## Computed lattice parameter a and density of crystals of space group P31m

The table lists the lattice parameter a and density of 10 crystals of space group P31m, calculated with AM05 in SIESTA.

| crystal | a (Å) | density (g/cm³) |
|---|---|---|
| Mg3Zn3TeSe5 | 7.23 | 4.286 |
| Al5InSb6 | 7.63 | 4.448 |
| Mg3Zn3Te5Se | 7.56 | 4.587 |
| Zn6Te3Se2S | 7.20 | 5.248 |
| ScAl2In3N6 | 5.89 | 5.353 |
| Zn5CdTe6 | 7.60 | 5.575 |
| ZnCd5Te6 | 7.92 | 5.706 |
| Zn3Hg3TeSe2S3 | 7.18 | 6.598 |
| Cd3Hg3TeSe2S3 | 7.42 | 6.649 |
| Hg3Pb3TeSe2S3 | 7.35 | 6.974 |

The lattice parameter a and the density show no clear relation in this table.